# Overview of crystals of space group Fd-3m with calculated volume per atom and density

The table lists the volume per atom and density of 13 crystals of space group Fd-3m, calculated with WC in SIESTA. The formula alone fixes the mean atomic mass, so this column is not a calculated result.

| crystal | volume per atom (Å³) | density (g/cm³) | mean atomic mass (u) |
|---|---|---|---|
| LiO2 | 16.2 | 1.33 | 12.98 |
| GeO2 | 21.5 | 2.69 | 34.88 |
| TiS2 | 18.6 | 3.34 | 37.33 |
| LiGa | 14.9 | 4.28 | 38.33 |
| Mn2Cd2O7 | 10.7 | 6.33 | 40.61 |
| AgO2 | 15.0 | 5.17 | 46.62 |
| Nb2Cd2O7 | 12.7 | 6.20 | 47.51 |
| Sn3N4 | 13.7 | 7.14 | 58.88 |
| LiCd | 17.8 | 5.56 | 59.67 |
| LiIn | 19.9 | 5.08 | 60.88 |
| Ta2Cd2O7 | 12.7 | 8.30 | 63.52 |
| Cd2Re2O7 | 12.2 | 8.76 | 64.48 |
| AuO2 | 15.8 | 8.02 | 76.32 |

Of all entries, GeO2 reaches the largest volume per atom (21.5 Å³), while Mn2Cd2O7 shows the smallest (10.7 Å³). The table shows a tendency for the volume per atom to decrease as the density increases. LiCd departs from this tendency: its density is higher than that of LiGa (5.56 g/cm³ against 4.28 g/cm³), yet its volume per atom is larger (17.8 Å³ against 14.9 Å³). LiCd is denser than LiGa even though each of its atoms occupies more space. Its atoms are heavier on average (59.67 u against 38.33 u), and that explains the result.